## Calculated minimum direct gap, mean nearest-neighbour distance and density of crystals of space group P-6m2

For 14 crystals of space group P-6m2, minimum direct gap, mean nearest-neighbour distance and density were calculated with rev-vdW-DF2 in VASP 6.6.1 and are tabulated below. The mean atomic mass is taken from the formula rather than computed.

```
crystal    minimum direct gap (eV)  mean nearest-neighbour distance (Å)  density (g/cm³)  mean atomic mass (u)
AlN                           1.80                                 1.82            2.864                  20.5
W3MoS8                        1.46                                 2.41            6.987                  75.3
Ga2SeS                        0.96                                 2.41            4.448                  62.6
BePbS2                        0.81                                 2.36            4.852                  70.1
CrMoS4                        0.69                                 2.35            4.508                  46.0
AlB3P2N2                      0.67                                 1.77            2.312                  18.7
WTeSe                         0.65                                 2.64            9.430                 130.1
AlB5P3N3                      0.60                                 1.74            2.317                  18.0
Mo2Te3Se                      0.60                                 2.69            7.522                 108.9
Ga2NCl                        0.55                                 2.22            3.848                  47.2
MgSnSeS                       0.50                                 2.56            3.380                  63.5
GaTe                          0.33                                 2.57            5.344                  98.7
B4AsN3                        0.31                                 1.62            2.923                  20.0
GaB5As3N3                     0.27                                 1.83            3.896                  32.5
```

With 9.430 g/cm³, WTeSe tops the table in density. At the bottom is AlB3P2N2, with 2.312 g/cm³. Broadly, a crystal with a higher density also has a higher mean atomic mass. This does not hold for CrMoS4 and MgSnSeS. Although CrMoS4 has the higher density (4.508 g/cm³ against 3.380 g/cm³), its mean atomic mass of 46.0 u is lower than the 63.5 u of MgSnSeS. MgSnSeS has the heavier atoms, yet it is less dense than CrMoS4. This is because each atom takes up more room (31.20 Å³ against 16.96 Å³). Averaged over the 3 crystals that contain tellurium, the density is 7.432 g/cm³. For the rest it is 3.849 g/cm³.

Such calculations do not establish that each crystal can be made, and some of them exist only on paper.